Formation energy and mean nearest-neighbour distance of crystals of space group Cm from calculation

Calculations with VASP at the r2SCAN level yielded the formation energy and mean nearest-neighbour distance reported below for 12 crystals of space group Cm.

| crystal | formation energy (eV/atom) | mean nearest-neighbour distance (Å) |
|---|---|---|
| Mg5TeSeS3 | −1.44 | 2.57 |
| Cd2Pb3Te4Se | −0.48 | 2.99 |
| Bi3SbTe5Se | −0.25 | 3.02 |
| ZrTi6C2N5 | −1.72 | 2.11 |
| CaNbVO6 | −2.99 | 1.85 |
| Pb2SeS | −0.62 | 2.87 |
| Ga2SbP | −0.29 | 2.45 |
| Si5Ge3 | 0.09 | 2.38 |
| Si5Ge2SnC4 | 0.34 | 2.02 |
| Si14GeSn | 0.04 | 2.36 |
| SiGe4SnC6 | 0.33 | 1.96 |
| B4SbN3 | −0.36 | 1.57 |

The data do not reveal a clear dependence of the formation energy on the mean nearest-neighbour distance. Averaged over the 4 crystals that contain germanium, the formation energy is 0.20 eV/atom, compared with −1.02 eV/atom for the others.